Net spin moment per atom and surface energy of films that contain nickel

Calculations with PBE in VASP gave the net spin moment per atom and surface energy of 11 films that contain nickel, which are listed in the table.

\begin{tabular}{lrrrr}
\hline
crystal & crystal structure & film & net moment per atom (μB) & surface energy (J/m²) \\
\hline
FeNi4Pt2(11-20) & R-3m & 5.3 Å & 0.9 & 1.9 \\
NiCu3Pt2(10-10) & P-3m1 & 4.7 Å & 0.1 & 1.7 \\
FeNiB2(010) & Amm2 & 7.3 Å & 0.3 & 2.9 \\
CoNi2Cu(110) & P4mm & 7.1 Å & 0.7 & 2.1 \\
Ni3Cu(100) & I4/mmm & 3.5 Å & 0.5 & 2.0 \\
MnCoNiPd(110) & Pmm2 & 4.3 Å & 1.7 & 1.6 \\
Fe3Ni2(0001) & R-3m & 4.1 Å & 2.0 & 2.2 \\
NiPd(11-20) & R-3m & 8.1 Å & 0.5 & 1.7 \\
Al2CoNi(110) & P4/mmm & 8.2 Å & 0.1 & 1.8 \\
Co2Ni3Cu2(11-20) & R3m & 6.2 Å & 0.8 & 2.1 \\
NiPt3(111) & Cu3Au type & 4.5 Å & 0.4 & 1.6 \\
\hline
\end{tabular}

Knowing the net spin moment per atom of a crystal here gave no clear indication of its surface energy.